Calculations with LDA in the unnamed plane-wave code supply the band gaps of 7 crystals of space group Cmc2_1, and the table collects the results. The column for mean atomic mass stands apart from the rest, because it is determined by the formula rather than obtained from the calculations.

| crystal | mean atomic mass (u) | band gap (eV) |
|---|---|---|
| B2O3 | 13.9 | 8.6 |
| SiO2 | 20.0 | 5.7 |
| Al2O3 | 20.4 | 4.3 |
| RbOH | 34.2 | 3.8 |
| Al2InN3 | 35.1 | 2.5 |
| Ga2O3 | 37.5 | 2.7 |
| WP2 | 81.9 | 0.0 |

On the whole, the mean atomic mass and the band gap move in opposite directions: where the mean atomic mass is higher, the band gap is mostly smaller, with some exceptions. A counterexample is provided by Ga2O3, whose mean atomic mass of 37.5 u is higher than the 35.1 u of Al2InN3, while its band gap (2.7 eV) is nevertheless larger than the 2.5 eV of Al2InN3.